Using GPAW with PBEsol, the surface energy and mean nearest-neighbour distance were calculated for 11 films with (001) faces that contain selenium, and the results are collected below.

| crystal | crystal structure | film | surface energy (J/m²) | mean nearest-neighbour distance (Å) |
|---|---|---|---|---|
| CaSe(001) | rock salt | 14.7 Å | 0.43 | 2.9097 |
| Nb5Se2S2(001) | C2/m | 20.8 Å | 0.90 | 2.5276 |
| SnSe(001) | rock salt | 11.9 Å | 0.20 | 2.7535 |
| Ti4ZnAs4Se(001) | I4/mmm | 10.1 Å | 0.60 | 2.4594 |
| TiSe(001) | Pnma | 12.3 Å | 1.28 | 2.5036 |
| MgSe(001) | rock salt | 5.4 Å | 0.35 | 2.6309 |
| PbSe(001) | rock salt | 15.4 Å | 0.26 | 2.9298 |
| ZrSiSe(001) | P4/nmm | 16.7 Å | 0.29 | 2.6866 |
| Nb4GaSe8(001) | F-43m | 5.2 Å | 0.46 | 2.5109 |
| CdSe(001) | rock salt | 17.0 Å | 0.31 | 2.7628 |
| Cd3Se2S(001) | Immm | 11.8 Å | 0.54 | 2.6723 |

A larger mean nearest-neighbour distance is, for the most part, accompanied by a lower surface energy. CaSe(001) and ZrSiSe(001) run against this tendency. The mean nearest-neighbour distance of CaSe(001) is larger (2.9097 Å against 2.6866 Å), yet its surface energy is higher (0.43 J/m² against 0.29 J/m²).

The highest surface energy in the table belongs to TiSe(001) (1.28 J/m²). The lowest belongs to SnSe(001) (0.20 J/m²). A close agreement in mean nearest-neighbour distance between TiSe(001) (2.5036 Å) and Nb4GaSe8(001) (2.5109 Å) is not reflected in their surface energy, which is 1.28 J/m² for TiSe(001) and 0.46 J/m² for Nb4GaSe8(001).